**Minimum direct gap and mean nearest-neighbour distance of crystals of four elements**

This table holds the minimum direct gap and mean nearest-neighbour distance that I calculated for 19 crystals of four elements. The calculations were done with PBE in CP2K.

| crystal | minimum direct gap (eV) | mean nearest-neighbour distance (Å) |
|---|---|---|
| AlGa3AsP3 (Cm) | 1.3 | 2.401 |
| TaNbV2O10 (P4) | 1.7 | 1.740 |
| HfSiGe2O8 (P3) | 4.2 | 1.716 |
| MgMoPb2O6 (C2/m) | 1.9 | 2.095 |
| Zr2HfTiO8 (C222) | 2.9 | 2.025 |
| AlFe2BiO6 (R3) | 0.8 | 1.986 |
| Zn3Pb5SeS7 (P3m1) | 1.2 | 2.596 |
| La2LuInO6 (R3) | 3.5 | 2.248 |
| Mg4ZrHfO8 (C2/m) | 4.2 | 2.062 |
| CaLa2TiO6 (P2_1/c) | 3.3 | 2.104 |
| K2Al2SO3 (R-3m) | 2.9 | 2.205 |
| ScNbPb2O6 (Fm-3m) | 2.5 | 2.189 |
| GaInBN3 (P3m1) | 0.7 | 1.795 |
| NbVAg2O6 (R3) | 1.7 | 1.930 |
| YTaGe2O8 (I-4m2) | 3.4 | 1.842 |
| CsRbICl (R3m) | 3.8 | 3.556 |
| KNa2ScF6 (Fm-3m) | 5.1 | 2.298 |
| Sc2InBN4 (Cm) | 0.7 | 1.793 |
| GaB2Sb2As (Imm2) | 1.3 | 2.237 |

I see no clear relation between the mean nearest-neighbour distance and the minimum direct gap in this table. I find the largest mean nearest-neighbour distance for CsRbICl (3.556 Å) and the smallest for HfSiGe2O8 (1.716 Å).